### Sheets that contain sulfur: energy above the bulk, mean nearest-neighbour distance and layer spacing

This table collects calculated energy above the bulk, mean nearest-neighbour distance and layer spacing for 14 sheets that contain sulfur. The calculations were carried out in SevenNet with SevenNet-l3i5+D3(BJ).

| crystal | form | energy above the bulk (J/m²) | mean nearest-neighbour distance (Å) | layer spacing (Å) |
|---|---|---|---|---|
| MoTeS | 3 layers | 0.597 | 2.52 | 6.3690 |
| WMoS4 | 2 layers | 0.557 | 2.40 | 6.0270 |
| MoS2 | 3 layers | 0.556 | 2.40 | 6.0194 |
| W2Se3S | 2 layers | 0.534 | 2.48 | 6.3738 |
| PtSnSe2S2 | 2 layers | 0.479 | 2.49 | 5.4873 |
| ZrHfSe3S | 2 layers | 0.434 | 2.61 | 6.0799 |
| ZrS2 | 3 layers | 0.412 | 2.57 | 5.7663 |
| Hf2PS2Cl | 4 layers | 0.386 | 2.52 | 5.8973 |
| Ga2SeS | 2 layers | 0.308 | 2.37 | 7.8567 |
| GaS | 4 layers | 0.299 | 2.34 | 7.6869 |
| NbS2Br2 | 2 layers | 0.282 | 2.40 | 6.4267 |
| In6Se5S | 2 layers | 0.277 | 2.63 | 8.4095 |
| GaIn5Se4S2 | 2 layers | 0.274 | 2.56 | 8.2556 |
| In2SeS | 2 layers | 0.271 | 2.60 | 8.3525 |

The energy above the bulk ranges from 0.271 J/m² for In2SeS up to 0.597 J/m² for MoTeS. The data suggest that the layer spacing tends to decrease as the energy above the bulk increases, even if not every crystal follows this. MoTeS goes against this. Its energy above the bulk is higher than that of ZrS2 (0.597 J/m² against 0.412 J/m²), yet its layer spacing is larger (6.3690 Å against 5.7663 Å). Likewise, W2Se3S has a higher energy above the bulk than Hf2PS2Cl (0.534 J/m² and 0.386 J/m² respectively), but the layer spacing of W2Se3S is larger, with 6.3738 Å against 5.8973 Å. For the 3 crystals that contain molybdenum, the average energy above the bulk comes to 0.570 J/m², against 0.360 J/m² for the remaining crystals.